Computed maximum zone-centre phonon frequency without LO shift and minimum direct gap across crystals of three elements

This table collects 14 crystals of three elements. Their maximum zone-centre phonon frequency without LO shift and minimum direct gap were calculated with the unnamed plane-wave code at the PBE level. Mean atomic masses are taken from the formulas and are not part of the calculated output.

| crystal | structure | mean atomic mass (u) | max. phonon at Γ, no LO shift (cm⁻¹) | minimum direct gap (eV) |
|---|---|---|---|---|
| CdPb5Te6 | C2/m | 160 | 112.0 | 0.954 |
| KSbSe2 | P2/c | 80 | 211.2 | 1.280 |
| CdPbS2 | P3m1 | 96 | 264.3 | 1.893 |
| Ba2CaCl6 | I4/mmm | 59 | 317.2 | 4.753 |
| Sc2HgS4 | P-42m | 60 | 334.1 | 1.587 |
| Lu2Ge2O5 | P-3m1 | 64 | 467.7 | 0.999 |
| ZrSO | P4/nmm | 46 | 549.6 | 0.791 |
| Ga3InN4 | Amm2 | 48 | 646.9 | 0.657 |
| HfGeO4 | P-4m2 | 53 | 699.1 | 1.030 |
| ScAlO3 | R-3c | 24 | 726.2 | 3.958 |
| LuGaO3 | Imm2 | 59 | 729.5 | 2.975 |
| GeSn2N4 | I-42d | 52 | 743.6 | 0.399 |
| Al3InN4 | Pm | 31 | 754.5 | 2.010 |
| Na3PO4 | I-42m | 20 | 956.4 | 4.003 |

- Crystals with a higher mean atomic mass tend to have a lower maximum zone-centre phonon frequency without LO shift, though not in every case.
- One exception is LuGaO3. Its mean atomic mass is higher than that of ZrSO (59 u against 46 u), yet its maximum zone-centre phonon frequency without LO shift is higher (729.5 cm⁻¹ against 549.6 cm⁻¹).
- Sc2HgS4 and LuGaO3 have nearly the same mean atomic mass (60 u and 59 u), but their maximum zone-centre phonon frequencies without LO shift clearly differ: 334.1 cm⁻¹ against 729.5 cm⁻¹.